# A look at the formation energy, band gap and effective electron mass of crystals of space group I-42m

Using VASP 6.6.1 and PBE, I worked out the formation energy, band gap and effective electron mass of 14 crystals of space group I-42m. The results are gathered in the table.

\begin{tabular}{lrrr}
\hline
crystal & formation energy (eV/atom) & band gap (eV) & electron mass (mₑ) \\
\hline
NaAg2SbS4 & -0.34 & 0.68 & 0.174 \\
AlGaIn2N4 & -0.36 & 0.65 & 0.098 \\
Ga4As3P & -0.36 & 0.50 & 0.031 \\
Li2Cu2SnS4 & -0.50 & 0.39 & 0.131 \\
HfAg4S4 & -0.53 & 1.07 & 0.317 \\
NaMn2InS4 & -0.73 & 1.56 & 1.748 \\
Rb3NbSe4 & -1.06 & 2.05 & 1.126 \\
Be3HgO4 & -1.85 & 1.62 & 0.301 \\
Na3PO4 & -2.17 & 3.82 & 0.500 \\
Zr2GeSnO8 & -2.48 & 2.28 & 0.414 \\
RbZr2InO6 & -2.54 & 1.67 & 0.451 \\
ZrAl2PbO6 & -2.56 & 2.08 & 0.987 \\
LaAl2BiO6 & -2.69 & 2.55 & 0.312 \\
BaZrAl2O6 & -2.88 & 3.01 & 2.099 \\
\hline
\end{tabular}

The formation energy and the band gap largely move against each other: the higher the one, the smaller the other, as a rule. NaAg2SbS4 and Li2Cu2SnS4 break the pattern. With -0.34 eV/atom, NaAg2SbS4 has the higher formation energy (against -0.50 eV/atom for Li2Cu2SnS4), while its band gap of 0.68 eV is larger than the 0.39 eV of Li2Cu2SnS4. Likewise, Na3PO4 has a higher formation energy than ZrAl2PbO6 (-2.17 eV/atom and -2.56 eV/atom), while the band gap of Na3PO4, 3.82 eV, is larger than the 2.08 eV of ZrAl2PbO6. The 7 crystals that contain oxygen average -2.45 eV/atom in formation energy. The remaining ones average -0.55 eV/atom. Band gaps from PBE tend to fall below the measured ones.